For 8 films with (11-20) faces, the mean nearest-neighbour distance and surface energy were computed at the Tersoff level with LAMMPS. The results are collected in the table.

\begin{tabular}{lrrrr}
\hline
crystal & crystal structure & film & mean nearest-neighbour distance (Å) & surface energy (J/m²) \\
\hline
GaAs(11-20) & wurtzite & 12.0 Å & 2.4422 & 0.92 \\
Si5C3(11-20) & P3m1 & 4.8 Å & 1.8558 & 1.64 \\
SiC(11-20) & R3m & 4.6 Å & 1.7352 & 2.34 \\
Si2C(11-20) & P3m1 & 8.0 Å & 1.9440 & 1.36 \\
SiC2(11-20) & P-3m1 & 8.7 Å & 1.6183 & 1.51 \\
Si7C(11-20) & R3m & 9.1 Å & 2.1605 & 0.80 \\
Si3C(11-20) & P3m1 & 5.0 Å & 1.9898 & 1.07 \\
ZnO(11-20) & wurtzite & 9.9 Å & 1.9356 & 0.64 \\
\hline
\end{tabular}

The mean nearest-neighbour distance ranges from 1.6183 Å for SiC2(11-20) to 2.4422 Å for GaAs(11-20). Where the mean nearest-neighbour distance is larger, the surface energy is, as a rule, lower. This tendency is not followed by GaAs(11-20) and ZnO(11-20). Although GaAs(11-20) has the larger mean nearest-neighbour distance (2.4422 Å against 1.9356 Å), its surface energy is higher (0.92 J/m² against 0.64 J/m²). A close match in the mean nearest-neighbour distance is found between Si2C(11-20) and ZnO(11-20) (1.9440 Å and 1.9356 Å). Their surface energies, 1.36 J/m² and 0.64 J/m², are clearly apart.